## Computed density and volume per atom for crystals that contain nickel

The following 10 crystals that contain nickel are shown with density and volume per atom. The calculations used RPBE and were run in the unnamed plane-wave code. The mean atomic mass is fixed by the formula. It is not an output of the calculations.

```
crystal             density (g/cm³)  volume per atom (Å³)  mean atomic mass (u)
NiPt (P4/mmm)                  15.4                 13.72                 126.9
ZnNi (P4/mmm)                   8.3                 12.48                  62.0
FeNi3 (Cu3Au type)              8.4                 11.48                  58.0
TiNi (CsCl type)                6.3                 13.99                  53.3
Ni3Si (Cu3Au type)              7.7                 11.03                  51.0
AlNi3 (Cu3Au type)              7.2                 11.65                  50.8
NiSi (Pnma)                     5.8                 12.47                  43.4
AlNi (CsCl type)                5.7                 12.39                  42.8
NiO (rock salt)                 6.3                  9.77                  37.3
BeNi (CsCl type)                6.2                  9.14                  33.9
```

A larger volume per atom goes with a higher mean atomic mass in most cases here. This does not hold for NiSi and FeNi3. NiSi has the larger volume per atom of the two, 12.47 Å³ against 11.48 Å³. Its mean atomic mass of 43.4 u is lower than the 58.0 u of FeNi3. At 13.99 Å³, the volume per atom of TiNi is the largest here. The volume per atom of BeNi, 9.14 Å³, is the smallest.